Crystals of space group Fm-3m, calculated mean nearest-neighbour distance, maximum atomic spin moment and degree of spin polarisation near the Fermi level

The table lists mean nearest-neighbour distance, maximum atomic spin moment and degree of spin polarisation near the Fermi level for 8 crystals of space group Fm-3m, calculated with r2SCAN+rVV10 in the unnamed plane-wave code.

| crystal | mean nearest-neighbour distance (Å) | max. spin moment of an atom (μB) | degree of spin polarisation (%) |
|---|---|---|---|
| Ba2TaRuO6 | 2.17 | 0.678 | 100 |
| TiCoF6 | 1.89 | 2.659 | 100 |
| ZrCoF6 | 2.01 | 2.631 | 100 |
| Fe7Cu | 2.56 | 2.861 | 69 |
| CoSnF6 | 1.97 | 2.610 | 100 |
| MnFe7 | 2.59 | 3.542 | 64 |
| HfCoF6 | 2.00 | 2.631 | 100 |
| Fe7Ni | 2.55 | 2.909 | 73 |

- The degree of spin polarisation near the Fermi level and the mean nearest-neighbour distance tend to move in opposite directions: a higher degree of spin polarisation near the Fermi level mostly comes with a smaller mean nearest-neighbour distance.
- Replacing one element by the next in its group does not shift the mean nearest-neighbour distance steadily: TiCoF6 1.89 Å, ZrCoF6 2.01 Å, HfCoF6 2.00 Å.
- MnFe7 has the largest mean nearest-neighbour distance in the table, 2.59 Å, and TiCoF6 the smallest, 1.89 Å.